Formation energy and Fermi velocity of crystals of three elements

The table lists the formation energy and Fermi velocity of 12 crystals of three elements, calculated with HSE06 in the unnamed plane-wave code. The column of mean atomic mass is derived from the formula and is not a result of the calculations.

| crystal | structure | mean atomic mass (u) | formation energy (eV/atom) | mean Fermi velocity (×10⁵ m/s) |
|---|---|---|---|---|
| VMoN2 | P-6m2 | 43.73 | -0.8047 | 5.26 |
| Al2SbAs | P4/mmm | 62.66 | -0.0600 | 7.58 |
| TaSiC2 | P-4m2 | 58.26 | 0.1993 | 4.96 |
| WMoN2 | P-6m2 | 76.95 | -0.1541 | 7.61 |
| ZrTi2N | Cmmm | 50.24 | -1.0950 | 4.93 |
| AlCuRu2 | Heusler | 73.17 | -0.0670 | 4.47 |
| NbMoN2 | P-6m2 | 54.22 | -0.7401 | 5.56 |
| ZrTi2C | Cmmm | 49.74 | -0.5091 | 3.96 |
| AlCuPd2 | I4/mmm | 75.84 | -0.7864 | 12.56 |
| AlCuPt2 | I4/mmm | 120.17 | -0.8643 | 12.25 |
| TaMoN2 | P-6m2 | 76.23 | -0.7141 | 5.35 |
| ZrTi2O | Cmmm | 50.74 | -1.5098 | 3.92 |

In most cases, a crystal whose mean atomic mass is higher also has a higher Fermi velocity. AlCuRu2 and VMoN2 run against this tendency. AlCuRu2 has the higher mean atomic mass, 73.17 u against 43.73 u, but its Fermi velocity, 4.47 ×10⁵ m/s, is lower than the 5.26 ×10⁵ m/s of VMoN2. Compare WMoN2 and AlCuPd2: mean atomic mass 76.95 u and 75.84 u, Fermi velocity 7.61 ×10⁵ m/s and 12.56 ×10⁵ m/s. The first pair is close, the second is not.